**A table of elastic constant C33 and band gap for crystals of space group P-3m1**

The values in the table below are the elastic constant C33 and band gap of 12 crystals of space group P-3m1, calculated with vdW-DF-C09 using SIESTA 5.4.2.

\begin{tabular}{lrr}
\hline
crystal & C33 (GPa) & band gap (eV) \\
\hline
NiRuBi2 & 183 & 0.00 \\
NiAuBi2 & 138 & 0.00 \\
ZnNiBi2 & 122 & 0.00 \\
CdAg2S2 & 111 & 0.00 \\
NiH2O2 & 103 & 0.84 \\
Mg3P2 & 97 & 1.17 \\
Ag2PbS2 & 94 & 0.30 \\
Sc2Zn2S5 & 84 & 1.23 \\
CdH2O2 & 72 & 1.52 \\
ZrSnTe4 & 48 & 0.00 \\
NbSn3S8 & 39 & 0.00 \\
PtSeS & 39 & 0.00 \\
\hline
\end{tabular}

The mean elastic constant C33 is 148 GPa for the 3 crystals that contain bismuth and 76 GPa for all the others. Sorting the table by elastic constant C33 does not bring the band gap into any recognisable order.